Calculated values of the static permittivity, band gap, minimum optical phonon frequency and refractive index for 7 crystals that contain oxygen are summarized below. The calculations used PBEsol as implemented in VASP 6.6.1.

| crystal | static relative permittivity | band gap (eV) | min. optical phonon at Γ (cm⁻¹) | long-wavelength refractive index |
|---|---|---|---|---|
| HfTiO4 (P-42_1m) | 137 | 2.3 | 74.6 | 2.48 |
| HfTi3O8 (C222) | 70 | 2.3 | 93.4 | 2.45 |
| TiGe3O8 (P2/m) | 38 | 1.3 | 102.6 | 2.28 |
| ZrHfO4 (P-42_1m) | 31 | 3.8 | 91.8 | 2.22 |
| Ba2LuSbO6 (Fm-3m) | 24 | 3.5 | -32.8 | 2.10 |
| Hf2TiSiO8 (I-4m2) | 17 | 3.8 | 112.4 | 2.12 |
| TiSnO4 (F-43m) | 5 | 3.9 | -53.5 | 1.61 |

A higher static permittivity is mostly accompanied by a smaller band gap in this set, though not in every case. An example that departs from the trend is HfTiO4. Its static permittivity of 137 lies above the 38 of TiGe3O8, yet its band gap is larger: 2.3 eV against 1.3 eV. The values of the band gap span a range between TiGe3O8, at 1.3 eV, and TiSnO4, at 3.9 eV.

Band gaps calculated with PBEsol are usually smaller than measured ones. The table reports imaginary phonon frequencies as negative values. Any such value implies that the structure is unstable in its present form.